Here 12 crystals of space group P4/mmm are compared by their transverse speed of sound and volume per atom, each value calculated with PBEsol as implemented in VASP 6.6.1.

| crystal | transverse speed of sound (km/s) | volume per atom (Å³) |
|---|---|---|
| TiNbN2 | 5.0 | 9.950 |
| TiTaRu2 | 2.6 | 14.764 |
| NaAgCl2 | 1.8 | 20.802 |
| LuGa2BiO6 | 3.3 | 11.098 |
| Cs2CuSbF6 | 1.7 | 19.236 |
| Al5CuWMo | 4.0 | 14.414 |
| Sc2SN | 5.1 | 14.200 |
| CaPbTe2 | 1.9 | 32.615 |
| Y3Zn2Pd | 2.4 | 21.394 |
| Ta2NbRu3 | 2.4 | 15.580 |
| KNaBr2 | 1.8 | 31.102 |
| ZrAl6W | 4.0 | 15.917 |

- If the rows are compared pairwise, the one with the higher transverse speed of sound usually has the smaller volume per atom.
- Compare CaPbTe2 with Cs2CuSbF6. With 1.9 km/s against 1.7 km/s, CaPbTe2 has the higher transverse speed of sound, and still its volume per atom is larger: 32.615 Å³ against 19.236 Å³.
- Of all entries, Sc2SN shows the highest transverse speed of sound (5.1 km/s), while Cs2CuSbF6 shows the lowest (1.7 km/s).